Calculations with PBE in FLEUR gave the Fermi velocity and density of states near the Fermi level of the 7 elemental crystals listed here. The geometries used here came from an earlier relaxation with r2SCAN.

| crystal | structure | mean Fermi velocity (×10⁵ m/s) | DOS within 0.2 eV of the Fermi level (states/eV per atom) |
|---|---|---|---|
| Ta | hcp | 4.97 | 1.27 |
| Ta | bcc | 5.94 | 1.34 |
| Ru | hcp | 6.42 | 0.82 |
| Sn | I4_1/amd | 12.67 | 0.48 |
| Al | I4_1/amd | 13.80 | 0.49 |
| Zn | hcp | 14.87 | 0.19 |
| Te | Pm-3m | 15.84 | 0.56 |

A higher Fermi velocity mostly went together with a lower density of states near the Fermi level. Compared with Sn, Te had a higher Fermi velocity, 15.84 ×10⁵ m/s against 12.67 ×10⁵ m/s, but a higher density of states near the Fermi level, 0.56 states/eV per atom against 0.48 states/eV per atom, contrary to the tendency. Of the crystals listed, Te had the highest Fermi velocity, 15.84 ×10⁵ m/s, and Ta (hcp) had the lowest Fermi velocity, 4.97 ×10⁵ m/s.